Sheets that contain gallium compared by energy above the bulk, mean nearest-neighbour distance and band gap

The table lists energy above the bulk, mean nearest-neighbour distance and band gap for 8 sheets that contain gallium, calculated with PBE+D3(BJ) in VASP 6.6.1.

| crystal | form | energy above the bulk (J/m²) | mean nearest-neighbour distance (Å) | band gap (eV) |
|---|---|---|---|---|
| GaCuTeS | single layer | 0.443 | 2.372 | 0.0 |
| YGaSe3 | 2 layers | 0.517 | 2.539 | 0.0 |
| Ga4TeSe3 | single layer | 0.299 | 2.486 | 1.6 |
| ScGaS3 | 2 layers | 0.569 | 2.340 | 0.0 |
| GaInSe3 | single layer | 0.369 | 2.505 | 0.5 |
| Al2GaInSe6 | 2 layers | 0.452 | 2.440 | 0.5 |
| GaInTe2 | 2 layers | 0.320 | 2.652 | 0.8 |
| GaIn5Se4S2 | single layer | 0.296 | 2.551 | 1.7 |

Crystals with a higher energy above the bulk mostly have a smaller band gap. An exception appears with Al2GaInSe6 (energy above the bulk 0.452 J/m², band gap 0.5 eV) and GaCuTeS (energy above the bulk 0.443 J/m², band gap 0.0 eV): the crystal with the higher energy above the bulk, Al2GaInSe6, has the larger band gap.